Here we compare 9 lutetium-doped crystals that contain oxygen in terms of their change in volume per atom and distance to the site's neighbours. The values were computed with MACE-MPA-0, using MACE.

```
crystal   crystal structure                      defect  change in volume (%)  mean distance to neighbours (Å)
MgO2                   Pa-3  Lu-doped, cell of 48 atoms                 1.403                           2.2054
ZrSiO4             I4_1/amd  Lu-doped, cell of 48 atoms                 0.829                           2.2945
Al2O3                  R-3c  Lu-doped, cell of 40 atoms                 3.299                           2.1370
SrCu2O2            I4_1/amd  Lu-doped, cell of 30 atoms                −2.125                           2.2944
SrTiO3               I4/mcm  Lu-doped, cell of 40 atoms                 2.848                           2.1346
TiO2               I4_1/amd  Lu-doped, cell of 30 atoms                 2.680                           2.1458
HfO2               P4_2/nmc  Lu-doped, cell of 24 atoms                 1.388                           2.2166
In2O3                  R-3c  Lu-doped, cell of 30 atoms                 0.232                           2.2281
CaCdC2O6                R-3  Lu-doped, cell of 40 atoms                −1.736                           2.2315
```

Of the crystals in the table, Lu-doped Al2O3 has the largest change in volume per atom, at 3.299 %, and Lu-doped SrCu2O2 the smallest, at −2.125 %. As a rule, crystals with a larger change in volume per atom tend to have a smaller distance to the site's neighbours, though the tendency is not strict. Compare Lu-doped ZrSiO4 with Lu-doped CaCdC2O6. Although Lu-doped ZrSiO4 has the larger change in volume per atom (0.829 % versus −1.736 %), its distance to the site's neighbours of 2.2945 Å is larger than that of Lu-doped CaCdC2O6, which is 2.2315 Å.